7 crystals of two elements are listed below with their minimum direct gap, Young's modulus, bulk modulus and volume per atom. All values were calculated with WC in GPAW 26.7.0.

```
crystal    structure  minimum direct gap (eV)  Young's modulus (GPa)  bulk modulus (GPa)  volume per atom (Å³)
OsAs2           Pnnm                      0.9                  309.3              182.69                  16.9
RuAs2           Pnnm                      0.8                  277.2              166.93                  16.7
ScN      zinc blende                      2.3                  120.8              149.45                  14.2
GaAs        wurtzite                      0.3                  103.0               70.90                  23.0
BaO        rock salt                      1.9                  102.9               78.04                  21.0
AlAs        wurtzite                      1.7                   97.0               72.63                  22.9
BaS        rock salt                      2.1                   66.8               46.51                  32.0
```

- For OsAs2 the bulk modulus is 182.69 GPa, the highest bulk modulus listed. For BaS it is 46.51 GPa, the lowest bulk modulus listed.
- A higher bulk modulus mostly goes with a higher Young's modulus in this table.
- BaO runs against this: its bulk modulus is higher than that of GaAs (78.04 GPa against 70.90 GPa), yet its Young's modulus is lower (102.9 GPa against 103.0 GPa).